We ran PBE calculations in VASP 6.6.1 on 10 films with (11-20) faces that contain sulfur, and what you see in the table are the resulting density of states near the Fermi level and mean nearest-neighbour distance.

| crystal | crystal structure | film | DOS within 0.2 eV of the Fermi level (states/eV per atom) | mean nearest-neighbour distance (Å) |
|---|---|---|---|---|
| TiMoCS(11-20) | P-6m2 | 4.8 Å | 0.78 | 2.155 |
| TiS(11-20) | – | 8 Å, S at the surface | 0.90 | 2.429 |
| Al4P2TeS2(11-20) | – | 8 Å, Te at the surface | 0.41 | 2.418 |
| Ni2SeS(11-20) | P-6m2 | 5.4 Å | 0.81 | 2.285 |
| Ti5Se2S3(11-20) | – | 8 Å, Se at the surface | 0.69 | 2.463 |
| YbTlSeS(11-20) | R3m | 6.3 Å | 0.63 | 2.800 |
| LuRuS2(11-20) | R-3m | 7.7 Å | 0.69 | 2.432 |
| PtTeS(11-20) | P3m1 | 7.7 Å | 0.66 | 2.445 |
| MnCoS2(11-20) | R-3m | 5.3 Å | 0.56 | 2.273 |
| Mn2TeS(11-20) | R3m | 6.3 Å | 0.47 | 2.441 |

The density of states near the Fermi level spans from 0.41 states/eV per atom for Al4P2TeS2(11-20) up to 0.90 states/eV per atom for TiS(11-20). For density of states near the Fermi level and mean nearest-neighbour distance, there's no clear pattern across the table. Averaged over the 3 crystals that contain tellurium, the density of states near the Fermi level is 0.51 states/eV per atom, while the others come to 0.72 states/eV per atom.